## Crystals of three elements: elastic constant C11 and volume per atom

The table below lists the elastic constant C11 and volume per atom of 10 crystals of three elements, calculated with PBE in the unnamed plane-wave code.

| crystal | structure | C11 (GPa) | volume per atom (Å³) |
|---|---|---|---|
| Rb2TaCl6 | Fm-3m | 15.16 | 30.5 |
| NbAu3Se4 | P-43m | 61.63 | 28.8 |
| TaWSe8 | P422 | 79.59 | 23.0 |
| Al3As2P | I-4m2 | 136.62 | 22.6 |
| GaCd3C | Pm-3m | 70.69 | 20.3 |
| Cu4SO | P-43m | 93.53 | 16.4 |
| WMoO6 | P4/mmm | 577.61 | 14.0 |
| SrNbO3 | cubic perovskite | 338.32 | 13.4 |
| WMoC | I-4m2 | 657.50 | 12.5 |
| Si3Ge3N8 | R-3m | 563.46 | 9.3 |

Crystals with a larger volume per atom mostly have a lower elastic constant C11. Compared with GaCd3C, TaWSe8 has the larger volume per atom (23.0 Å³ against 20.3 Å³), but its elastic constant C11, 79.59 GPa, is higher than the 70.69 GPa of GaCd3C. The 3 crystals that contain oxygen have a mean volume per atom of 14.6 Å³, while the others average 21.0 Å³. Of all entries, Rb2TaCl6 has the largest volume per atom (30.5 Å³) and Si3Ge3N8 the smallest (9.3 Å³).